**Single layers that contain tellurium: calculated electron affinity and ionisation energy**

For 6 single layers that contain tellurium, the electron affinity and ionisation energy were calculated with RPBE using SIESTA, and the results are collected in the table below. Before these calculations, all structures had been relaxed with PBEsol.

```
crystal    electron affinity (eV)  ionisation energy (eV)
Y2Sb4Te9                     3.87                     5.0
InTe                         3.39                     5.3
In2Sb4Te9                    4.51                     4.7
Sc2Sb4Te9                    3.95                     4.7
Ga2Sb4Te9                    4.20                     4.4
Bi2Sb4Te9                    3.98                     4.8
```

Sorting the table by ionisation energy shows the electron affinity generally decreasing, with some exceptions. Compare In2Sb4Te9 with Ga2Sb4Te9: the former has the higher ionisation energy, at 4.7 eV against 4.4 eV, but its electron affinity of 4.51 eV is larger than the 4.20 eV of Ga2Sb4Te9. Of the crystals listed, InTe has the highest ionisation energy (5.3 eV) and Ga2Sb4Te9 the lowest (4.4 eV).